### Crystals of space group R3m: Fermi velocity and Drude plasma energy

For 13 crystals of space group R3m we list here the Fermi velocity and Drude plasma energy, which were obtained from calculations with r2SCAN, carried out in VASP.

```
crystal,mean Fermi velocity (×10⁵ m/s),Drude plasma energy (eV)
NbAlC,5.93,3.8
Hf2CN,5.54,4.3
In2SbN,5.13,3.5
VWCO,4.25,5.1
HfNbC,4.11,4.6
TiTaC,3.76,4.6
In2AsN,3.76,1.9
VWCS,3.69,5.0
VMoC2,3.51,4.7
WSiC2,3.50,3.5
TiNbC,3.47,4.5
MoGeC2,3.27,3.0
TiMoC,2.63,3.2
```

Of the crystals listed, NbAlC has the highest Fermi velocity, 5.93 ×10⁵ m/s, and TiMoC the lowest, at 2.63 ×10⁵ m/s. In this table the Fermi velocity does not follow the Drude plasma energy in any evident manner. Among the 3 crystals that contain molybdenum, the Fermi velocity is 3.14 ×10⁵ m/s on average, while the remaining crystals give a mean of 4.31 ×10⁵ m/s.